Below are the lattice parameter a, density and band gap of 12 crystals of space group R3 that contain germanium. All values come from r2SCAN+rVV10 calculations run in the unnamed plane-wave code.

| crystal | a (Å) | density (g/cm³) | band gap (eV) |
|---|---|---|---|
| Zn2GeSnO6 | 5.137 | 6.6 | 2.597 |
| Co3PdSi3Ge | 6.362 | 7.8 | 0.000 |
| TiZn2GeO6 | 5.038 | 5.9 | 3.031 |
| Cr2SiGeS6 | 5.973 | 3.4 | 1.272 |
| MgZnGe2O6 | 4.943 | 5.7 | 3.831 |
| Cr2SiGeTe6 | 6.841 | 5.7 | 0.795 |
| Co3Si4Ge | 6.076 | 6.3 | 0.000 |
| Zn4SiGeSn2O12 | 5.092 | 6.6 | 2.530 |
| Cd2SiGeO6 | 4.990 | 6.5 | 2.768 |
| Cu4SiGeSn2O12 | 5.051 | 6.6 | 0.000 |
| Cr2SiGeSe6 | 6.285 | 5.1 | 1.232 |
| Mg4SiGeSn2O12 | 5.063 | 5.2 | 3.700 |

Crystals with a larger lattice parameter a mostly have a smaller band gap. Cr2SiGeS6 departs from this pattern relative to Cu4SiGeSn2O12. Its lattice parameter a is larger, 5.973 Å against 5.051 Å, while its band gap is larger, 1.272 eV against 0.000 eV. The lattice parameter a increases steadily in the series Cr2SiGeS6 5.973 Å, Cr2SiGeSe6 6.285 Å, Cr2SiGeTe6 6.841 Å. Of the crystals, 7 contain oxygen. Their mean lattice parameter a is 5.045 Å, compared with 6.307 Å for the remainder. Of all entries, Cr2SiGeTe6 has the largest lattice parameter a (6.841 Å) and MgZnGe2O6 the smallest (4.943 Å).